**The volume per atom, minimum optical phonon frequency, maximum zone-centre phonon frequency without LO shift and formation energy of crystals that contain calcium**

None of the numbers in this table were measured. They are the volume per atom, minimum optical phonon frequency, maximum zone-centre phonon frequency without LO shift and formation energy of 16 crystals that contain calcium, computed with SevenNet-l3i5 in SevenNet 0.13.0.

| crystal | structure | volume per atom (Å³) | min. optical phonon at Γ (cm⁻¹) | max. phonon at Γ, no LO shift (cm⁻¹) | formation energy (eV/atom) |
|---|---|---|---|---|---|
| CaGaC | P4/nmm | 18.123 | 77.11 | 696.1 | 0.263 |
| CaCuH3 | cubic perovskite | 9.294 | -121.54 | 960.1 | -0.310 |
| SrCaMg4Bi4 | P2/m | 31.869 | 34.76 | 214.5 | -0.538 |
| SrCa2Sb2 | P-3m1 | 36.501 | 62.88 | 165.5 | -1.012 |
| Ca2ZnCdSe4 | P4/mmm | 24.439 | -124.18 | 215.7 | -1.173 |
| Na3CaLuSe4 | P-43m | 30.666 | 34.48 | 243.8 | -1.250 |
| CaCuPbO4 | I4mm | 12.691 | -83.86 | 630.1 | -1.267 |
| CaZn2SnO4 | C2/m | 12.843 | -175.31 | 449.5 | -1.527 |
| Ca6SiSnO2 | P4/mmm | 21.894 | 54.42 | 305.8 | -1.550 |
| Ca2In2O5 | I4/mmm | 15.705 | -279.84 | 858.4 | -1.693 |
| CaZn2O3 | C2 | 13.985 | 105.91 | 494.4 | -1.870 |
| CaLaSn2O6 | R32 | 14.169 | -119.39 | 427.1 | -2.250 |
| CaTi2PbSeO5 | Amm2 | 16.058 | 42.98 | 774.7 | -2.414 |
| Ca2TaGaO6 | I4/m | 11.937 | -132.42 | 818.0 | -2.738 |
| CaLaScO4 | I4mm | 15.268 | -194.64 | 687.4 | -2.754 |
| CaHf2O5 | Cmcm | 14.718 | 65.20 | 706.3 | -3.441 |

As a rule of thumb, the maximum zone-centre phonon frequency without LO shift runs against the volume per atom here. A crystal whose volume per atom is larger mostly has a maximum zone-centre phonon frequency without LO shift that is lower. Compare Ca2In2O5 and CaCuPbO4: the volume per atom is larger for Ca2In2O5 (15.705 Å³, against 12.691 Å³), while the maximum zone-centre phonon frequency without LO shift is higher (858.4 cm⁻¹, against 630.1 cm⁻¹). The volume per atom ranges from 9.294 Å³ for CaCuH3 up to 36.501 Å³ for SrCa2Sb2. If any phonon frequency in the table is negative, the structure has an imaginary mode. That is enough to say that the crystal is not stable in this form.